Calculations with LDA+SOC in VASP supplied the Fermi velocity, density of states near the Fermi level and volume per atom shown here for 7 crystals that contain ruthenium. The mean atomic mass needs no calculation beyond the formula itself.

```
crystal  structure  mean atomic mass (u)  mean Fermi velocity (×10⁵ m/s)  DOS within 0.2 eV of the Fermi level (states/eV per atom)  volume per atom (Å³)
TiRu     CsCl type                  74.5                             7.0                                                      0.269                13.823
AlRu     CsCl type                  64.0                             5.8                                                      0.745                12.977
IrRu       WC type                 146.6                             5.4                                                      0.882                13.553
RhRu       WC type                 102.0                             4.7                                                      1.042                13.158
PtRu       WC type                 148.1                             3.6                                                      1.273                14.009
TaRu     CsCl type                 141.0                             3.3                                                      1.436                15.236
NbRu     CsCl type                  97.0                             3.3                                                      1.532                15.353
```

In general, a higher Fermi velocity goes with a lower density of states near the Fermi level in this table.